### Table of formation energy, band gap, density and mean nearest-neighbour distance for crystals that contain oxygen

The table lists the formation energy, band gap, density and mean nearest-neighbour distance of 11 crystals that contain oxygen, calculated with PBEsol in the unnamed code.

```
crystal	structure	formation energy (eV/atom)	band gap (eV)	density (g/cm³)	mean nearest-neighbour distance (Å)
GeSnCO	P3m1	0.096	0.000	5.972	2.106
KLaCrO3	Imm2	-2.182	0.000	5.331	2.095
PtO	P4_2/mmc	-0.282	0.000	13.825	2.036
LiInW2O6	Fm-3m	-1.855	0.000	8.114	2.119
AlIrBi2O6	P4/mmm	-1.307	0.000	10.552	2.066
MoTe3O12	Pmm2	-1.019	0.000	5.076	1.875
V3WO8	C2/m	-2.344	0.000	6.355	1.932
In2O3	Pbcn	-1.610	0.913	7.470	2.143
CdHBrO	P6_3mc	-1.074	1.551	5.433	1.754
NaAuO	Cmme	-0.719	1.617	7.080	2.059
Na2SnO2	P2_12_12_1	-1.439	2.318	3.995	2.152
```

No clear trend links the formation energy to the mean nearest-neighbour distance across these crystals. GeSnCO has the highest formation energy in the table, 0.096 eV/atom, and V3WO8 has the lowest formation energy, -2.344 eV/atom.